For 8 crystals that contain palladium, the Debye temperature, Poisson's ratio and density listed here were calculated with EAM, using LAMMPS.

```
crystal,elastic Debye temperature (K),Poisson's ratio,density (g/cm³)
Co3Pd (Imm2),352,0.3568,9.650
FeCo2Pd (P4/mmm),347,0.3528,9.401
Fe2Co2NiPd3 (P2/m),334,0.3571,9.858
CoNiPd (P-6m2),318,0.3592,9.861
CoNiPd2 (Cm),316,0.3643,10.440
Fe3Pd2 (I4/mmm),316,0.3732,9.910
CuAgPd2 (C2/m),266,0.3807,10.871
TaPd8 (I4/mmm),221,0.4085,12.573
```

In general, a higher Debye temperature goes with a lower Poisson's ratio, though not in every case. One exception is Co3Pd: its Debye temperature is higher than that of FeCo2Pd (352 K against 347 K), yet its Poisson's ratio, 0.3568, is higher than that of FeCo2Pd, 0.3528.

For the 5 crystals that contain cobalt, the Debye temperature averages 333 K, whereas the other crystals average 268 K. With 352 K, Co3Pd has the highest Debye temperature in the table, and TaPd8 has the lowest, at 221 K.